The numbers in this table are calculated, not measured: net spin moments per atom for 9 crystals of space group Imm2, from PBEsol runs in VASP. Before these calculations, all structures had been relaxed with PBE. The column for mean atomic mass is just taken from the formula, no calculation involved.

| crystal | net moment per atom (μB) | mean atomic mass (u) |
|---|---|---|
| CoNiPt | 0.94 | 104 |
| CoNiCu | 0.76 | 60 |
| Co4S5F3 | 0.44 | 38 |
| ZrTiCrN3 | 0.36 | 39 |
| Ni4S5F3 | 0.25 | 38 |
| LaCeAl2Si2 | 0.16 | 65 |
| ZrTi2NbO8 | 0.06 | 34 |
| TiNbVN3 | 0.05 | 39 |
| BaMnPbSb | 0.01 | 130 |

Mean atomic mass and net spin moment per atom look unrelated in this set, at least as far as we can tell from the table. On average, the net spin moment per atom is 0.71 μB for the 3 crystals that contain cobalt and 0.15 μB for the others.